Calculated densities of states near the Fermi level of crystals of space group Pm

This table holds calculated densities of states near the Fermi level for 12 crystals of space group Pm. The calculations were done in FLEUR MaX-R8.1 at the WC level. All structures come from a preceding relaxation carried out with PBEsol. One column, the mean atomic mass, comes from the formula rather than from the calculations.

| crystal | mean atomic mass (u) | DOS within 0.2 eV of the Fermi level (states/eV per atom) |
|---|---|---|
| Pd4Si3Ge | 73 | 0.245 |
| CoNi3Si3Ge | 49 | 0.278 |
| NiPd3Ge4 | 84 | 0.284 |
| HfTi3Si4 | 54 | 0.289 |
| Ni3PtSiGe3 | 77 | 0.302 |
| CoNi3Ge4 | 66 | 0.332 |
| AlCd2Ni | 78 | 0.418 |
| Ti3NiSi4 | 39 | 0.488 |
| Ag5Pt3 | 141 | 0.488 |
| Ti3IrSi4 | 56 | 0.557 |
| TiCoNi2Si4 | 42 | 0.565 |
| ZrTi2PtSi4 | 62 | 0.578 |

The density of states near the Fermi level does not follow the mean atomic mass in any clear way here. Averaged over the 5 crystals that contain germanium, the density of states near the Fermi level is 0.288 states/eV per atom. The remaining crystals give a mean of 0.483 states/eV per atom. No crystal in the table exceeds the density of states near the Fermi level of ZrTi2PtSi4, which is 0.578 states/eV per atom, and none falls below that of Pd4Si3Ge, which is 0.245 states/eV per atom.